## Calculated band gap, elastic constant C44, elastic constant C12 and elastic constant C11 of crystals of space group P3m1 that contain arsenic

What follows is a table of 8 crystals of space group P3m1 that contain arsenic. The band gap, elastic constant C44, elastic constant C12 and elastic constant C11 given for each were calculated in SIESTA 5.4.2 with LDA.

```
crystal     band gap (eV)  C44 (GPa)  C12 (GPa)  C11 (GPa)
MgZnAsI               0.5        4.0         48       61.9
Zn2AsBr               0.0        7.1         60       83.2
MgHg2AsP              0.0       23.2         79       94.7
Al2GaSb2As            0.5       29.8         37      112.5
Be2AsI                1.3       11.0         48      137.7
NaLi5As2              0.8       21.6         20       88.7
GaInAsN               0.0       30.5         73      157.1
Mg2ZnAsP              0.7       34.9         54      128.5
```

As a broad tendency, the crystals with the larger band gap are those with the lower elastic constant C12, but the tendency admits exceptions. Exceptions exist, and Be2AsI and Al2GaSb2As provide one. Although Be2AsI has the larger band gap of the two, 1.3 eV against 0.5 eV, its elastic constant C12 of 48 GPa is higher than that of Al2GaSb2As, 37 GPa.